Listed below are 15 crystals that contain oxygen with their band gaps, as calculated with PBEsol+D3(BJ) in VASP 6.6.1. Structural relaxation had been carried out earlier with a different method, r2SCAN. The mean atomic mass listed for each crystal followed from its formula and was not computed.

| crystal | band gap (eV) | mean atomic mass (u) |
|---|---|---|
| MgHgO2 (Pmmn) | 0.0 | 64.22 |
| CaMgO2 (Pmmn) | 4.2 | 24.10 |
| CaSb2O6 (P-31m) | 2.9 | 42.18 |
| MgZnO2 (Pmmn) | 2.3 | 30.42 |
| MgGaInO4 (R3m) | 2.1 | 38.98 |
| MgZnO2 (Pmc2_1) | 2.0 | 30.42 |
| SrGeO3 (cubic perovskite) | 0.2 | 41.65 |
| MgZn4O5 (C2/m) | 1.3 | 36.58 |
| CsTlO (C2/m) | 1.3 | 117.76 |
| Na5In3O4 (P2) | 0.0 | 43.62 |
| MgZnO2 (C2/m) | 2.0 | 30.42 |
| GaInCdO4 (R3m) | 0.6 | 51.56 |
| InGaZnO4 (R3m) | 1.2 | 44.85 |
| Cu2HgSiO4 (Pmn2_1) | 0.0 | 52.47 |
| MgZnCdO3 (Cm) | 0.9 | 41.68 |

A higher mean atomic mass mostly went together with a smaller band gap. An exception was CsTlO: its mean atomic mass of 117.76 u was higher than the 43.62 u of Na5In3O4, yet its band gap, 1.3 eV, was larger than that of Na5In3O4, 0.0 eV. CaSb2O6 and SrGeO3 had nearly the same mean atomic mass, 42.18 u and 41.65 u, but clearly different values of band gap, 2.9 eV and 0.2 eV.